# Crystals of four elements and their computed minimum optical phonon frequency, bulk modulus and Young's modulus

Here is what I got for 13 crystals of four elements. The table lists their minimum optical phonon frequency, bulk modulus and Young's modulus, all calculated with PET-OMat-S in UPET 0.3.1.

```
crystal            min. optical phonon at Γ (cm⁻¹)  bulk modulus (GPa)  Young's modulus (GPa)
TiWCN (P2/m)                                 125.4                 289                  372.6
TaAgIrMo (Pmm2)                               59.5                 218                  151.8
Ni5Pd2PtSi8 (Pm)                              75.1                 159                  156.4
Co2Pt2SiGe (P3m1)                             91.6                 157                  140.1
Ni2PtSi2Ge (Pmm2)                             49.6                 155                  129.0
Li2V3MnO8 (R3m)                             -702.2                 113                   91.6
La2AlFeO6 (C2/m)                              86.7                 110                  201.1
ScCrInC (P-6m2)                               54.1                  94                  148.5
LuScGaAu (F-43m)                              37.0                  84                   75.6
GaMo4Se4S4 (Cm)                               86.8                  84                  116.2
Al2Ga2InAs5 (R3m)                             37.5                  59                   87.2
Be3HgTe2S2 (P3m1)                             22.5                  59                   78.1
Ga4BiSbAs2 (Pmm2)                             44.1                  46                   72.2
```

The minimum optical phonon frequency ranges from -702.2 cm⁻¹ for Li2V3MnO8 up to 125.4 cm⁻¹ for TiWCN. Crystals with a higher minimum optical phonon frequency mostly have a higher Young's modulus as well, though not in every case. It doesn't hold for every pair. For Ga4BiSbAs2 I get a minimum optical phonon frequency of 44.1 cm⁻¹ and a Young's modulus of 72.2 GPa, for Li2V3MnO8 a minimum optical phonon frequency of -702.2 cm⁻¹ and a Young's modulus of 91.6 GPa, so Ga4BiSbAs2 has the higher minimum optical phonon frequency but its Young's modulus is lower. A negative frequency in this table stands for an imaginary one. Where I see one, I read it as a sign that the structure is not stable as it is.